Below are density, mean nearest-neighbour distance and net spin moment per atom for 11 crystals that contain titanium. The values were computed with PBEsol, using Quantum ESPRESSO 7.5. Mean atomic mass is fixed by the formula and is not a calculated quantity.

| crystal | structure | density (g/cm³) | mean nearest-neighbour distance (Å) | net moment per atom (μB) | mean atomic mass (u) |
|---|---|---|---|---|---|
| Zr2HfTiSe8 | Pmm2 | 6.57 | 2.6988 | 0.051 | 86.71 |
| Ba2TiVO6 | P4/mmm | 6.35 | 2.1223 | 0.065 | 46.95 |
| HfTiWMoO8 | Pm | 7.75 | 1.9751 | 0.141 | 52.84 |
| TiNb2VSe8 | C2/m | 6.22 | 2.5035 | 0.177 | 76.37 |
| TiAlFe2 | Heusler | 6.49 | 2.4933 | 0.231 | 46.63 |
| Ti3InO6 | R3 | 5.38 | 1.9987 | 0.288 | 35.44 |
| TiMnPb2O6 | Fm-3m | 8.84 | 2.0712 | 0.300 | 61.32 |
| Ti4CrN3 | P6_3/mmc | 5.50 | 2.1567 | 0.301 | 35.69 |
| TiCoCu2Se4 | I-42m | 5.52 | 2.3569 | 0.374 | 68.72 |
| TiCoO3 | R-3 | 5.18 | 1.9037 | 0.600 | 30.96 |
| TiFe2O4 | spinel | 5.01 | 1.9099 | 1.143 | 31.94 |

Crystals with a larger mean nearest-neighbour distance mostly have a higher mean atomic mass as well. TiAlFe2 and TiMnPb2O6 depart from this. The mean nearest-neighbour distance of TiAlFe2 is larger (2.4933 Å against 2.0712 Å), but its mean atomic mass is lower (46.63 u against 61.32 u).